**Minimum direct gap, density and volume per atom for crystals of space group P-3m1**

This page collects calculated minimum direct gap, density and volume per atom for 14 crystals of space group P-3m1. The calculations used SCAN as implemented in GPAW. Only the mean atomic mass is not a calculated value. It is derived from the formula.

```
crystal	minimum direct gap (eV)	density (g/cm³)	mean atomic mass (u)	volume per atom (Å³)
Lu2O3	4.422	10.509	80	12.6
La2O3	4.346	6.594	65	16.4
Sc2InN3	2.531	5.813	41	11.7
Cs2PtC2	1.376	5.575	97	28.9
Sc2GaN3	2.479	5.224	34	10.7
CsTlBr2	3.595	4.909	124	42.0
CsTlI2	3.315	4.896	148	50.1
Mg2CdAs2	0.821	4.714	62	21.9
Sc2AlN3	2.351	4.265	26	10.3
BaMg2As2	1.935	4.120	67	27.1
CaZn2P2	1.393	4.099	47	18.9
SiGe	0.342	3.925	50	21.3
SrMg2As2	2.186	3.802	57	25.0
CaMg2As2	2.299	3.405	48	23.3
```

The volume per atom is largest for CsTlI2 and smallest for Sc2AlN3, with values of 50.1 Å³ and 10.3 Å³. Crystals with a larger volume per atom mostly have a higher mean atomic mass as well.

Compare CaMg2As2 and Lu2O3: the volume per atom of CaMg2As2 is larger (23.3 Å³ against 12.6 Å³), while its mean atomic mass of 48 u is lower than the 80 u of Lu2O3. In the series CaMg2As2 23.3 Å³, SrMg2As2 25.0 Å³, BaMg2As2 27.1 Å³, each step down the group gives a higher volume per atom. The 3 crystals that contain caesium have a mean volume per atom of 40.3 Å³, the others one of 18.1 Å³.